Maximum atomic spin moment and density of states near the Fermi level in crystals that contain chromium

This table gives calculated maximum atomic spin moment and density of states near the Fermi level of 10 crystals that contain chromium. The calculations were done with PBE in CP2K 2026.2. Before these calculations, the structures were relaxed with LDA.

| crystal | max. spin moment of an atom (μB) | DOS within 0.2 eV of the Fermi level (states/eV per atom) |
|---|---|---|
| CrCuSe2 (R3m) | 3.231 | 0.108 |
| CrSb (NiAs type) | 3.162 | 0.522 |
| Cr2SeO (P-4m2) | 3.088 | 0.233 |
| MnCrGe2 (Heusler) | 2.792 | 0.385 |
| ZrCr4N5 (I4/mmm) | 2.772 | 0.662 |
| TaNbCr2CN3 (P4mm) | 2.629 | 0.400 |
| MnCrGa2 (Heusler) | 2.627 | 0.545 |
| TaNbCrC3 (I4mm) | 2.267 | 0.328 |
| Mn2CrGaN (P4/mmm) | 1.908 | 0.778 |
| Cr2CO (R-3m) | 1.484 | 0.915 |

Crystals with higher densities of states near the Fermi level mostly have smaller maximum atomic spin moments. The trend does not always hold. CrSb has a higher density of states near the Fermi level than TaNbCrC3 (0.522 states/eV per atom against 0.328 states/eV per atom), yet its maximum atomic spin moment is larger: 3.162 μB compared with 2.267 μB. At 0.915 states/eV per atom, the density of states near the Fermi level of Cr2CO is the highest in the table. At 0.108 states/eV per atom, that of CrCuSe2 is the lowest.